The following table covers 15 crystals that contain tellurium and gives their mean nearest-neighbour distance and bulk modulus as calculated with Stillinger-Weber in LAMMPS. Unlike the other columns, the mean atomic mass follows from the formula rather than from the calculations.

| crystal | mean atomic mass (u) | mean nearest-neighbour distance (Å) | bulk modulus (GPa) |
|---|---|---|---|
| ZnHg2Te3 (I2_12_12_1) | 142 | 2.799 | 53 |
| CdHg5Te3S3 (P3m1) | 133 | 2.615 | 51 |
| Cd5Hg2Te6Se (Imm2) | 129 | 2.748 | 44 |
| Cd5Hg3Te6SeS (P1) | 128 | 2.687 | 45 |
| CdHg3TeSeS2 (Amm2) | 123 | 2.584 | 55 |
| Zn2CdHg3Te3S3 (Cm) | 110 | 2.504 | 63 |
| Zn2CdHgTe2Se2 (Pmm2) | 107 | 2.569 | 55 |
| Zn2CdTe3 (P3m1) | 104 | 2.663 | 50 |
| Cd8Te3Se4S (R3m) | 102 | 2.630 | 49 |
| Zn4Cd8Te4Se5S3 (P1) | 90 | 2.531 | 57 |
| Zn3Te2Se (C222_1) | 88 | 2.531 | 69 |
| Cd4TeS3 (Pmm2) | 84 | 2.564 | 56 |
| Zn7CdTe4Se2S2 (Pm) | 81 | 2.505 | 78 |
| Zn4CdTe2S3 (R3m) | 73 | 2.428 | 91 |
| Zn10Te3SeS6 (P1) | 65 | 2.414 | 85 |

A larger mean nearest-neighbour distance usually goes with a lower bulk modulus in this set. One exception is ZnHg2Te3 compared with Cd8Te3Se4S. Its mean nearest-neighbour distance is larger (2.799 Å against 2.630 Å), while its bulk modulus is higher (53 GPa against 49 GPa).